The table lists the Poisson's ratio, band gap and bulk modulus of 10 crystals that contain indium, calculated with PBEsol in Quantum ESPRESSO. The mean atomic mass was derived from the formula rather than computed.

| crystal | Poisson's ratio | mean atomic mass (u) | band gap (eV) | bulk modulus (GPa) |
|---|---|---|---|---|
| ScInSi2O7 (C2) | 0.32 | 29.81 | 3.65 | 164.33 |
| LiInAgPd (F-43m) | 0.40 | 84.01 | 0.00 | 97.47 |
| InO (I4/mmm) | 0.38 | 65.41 | 0.59 | 92.15 |
| YIn2N3 (Immm) | 0.27 | 60.09 | 0.48 | 172.18 |
| In4SbAsP2 (P-42m) | 0.30 | 89.74 | 0.00 | 56.50 |
| GaIn3Sb4 (Amm2) | 0.29 | 112.65 | 0.00 | 43.89 |
| AlIn2N3 (Immm) | 0.25 | 49.77 | 0.90 | 198.98 |
| SrIn2H2 (P-3m1) | 0.21 | 63.86 | 0.00 | 39.95 |
| InNO3 (R3m) | 0.37 | 35.36 | 2.24 | 16.64 |
| InBPN (P3m1) | 0.26 | 42.65 | 0.00 | 136.73 |

Of all entries, the Poisson's ratio was highest for LiInAgPd (0.40) and lowest for SrIn2H2 (0.21). We saw no clear link between the Poisson's ratio and the band gap of these crystals. Taken as a group, the 3 crystals that contain oxygen averaged 0.36 in Poisson's ratio, the remaining ones 0.28.